**Calculated mean nearest-neighbour distance and density of states near the Fermi level of crystals of three elements**

For 10 crystals of three elements I calculated the mean nearest-neighbour distance and density of states near the Fermi level with LDA, using VASP, and the following table sets out the results. The mean atomic mass in the table is not a result of the calculations. It follows directly from the formula.

```
crystal,mean nearest-neighbour distance (Å),DOS within 0.2 eV of the Fermi level (states/eV per atom),mean atomic mass (u)
VWO5 (Amm2),1.8540,0.4,45.0
ZnGeN2 (P-6m2),1.8602,0.3,41.5
VMnO4 (Cmmm),1.8662,0.5,28.3
TiTaO4 (P-4m2),1.9715,0.8,48.8
Pt3Se4S2 (Cm),2.4436,0.2,107.2
SrAl2Si2 (P-3m1),2.6252,0.2,39.6
AlAgGe (half-Heusler),2.6294,0.2,69.2
LaGa3Pd (I-4m2),2.6411,0.4,90.9
PrAlGe (I4_1md),2.6651,4.0,80.2
In3Ag2Au (Amm2),2.8493,0.3,126.2
```

- As a rough rule, the higher the mean atomic mass, the larger the mean nearest-neighbour distance, with some exceptions.
- Not every pair fits. For VWO5 and VMnO4 the mean atomic mass is 45.0 u and 28.3 u, the mean nearest-neighbour distance 1.8540 Å and 1.8662 Å, so VWO5 has the smaller mean nearest-neighbour distance in spite of its higher mean atomic mass.
- Likewise, TiTaO4 has a higher mean atomic mass than SrAl2Si2, at 48.8 u compared with 39.6 u, while its mean nearest-neighbour distance, 1.9715 Å, is smaller than that of SrAl2Si2, which is 2.6252 Å.
- I find the largest mean nearest-neighbour distance for In3Ag2Au, at 2.8493 Å, and the smallest for VWO5, at 1.8540 Å.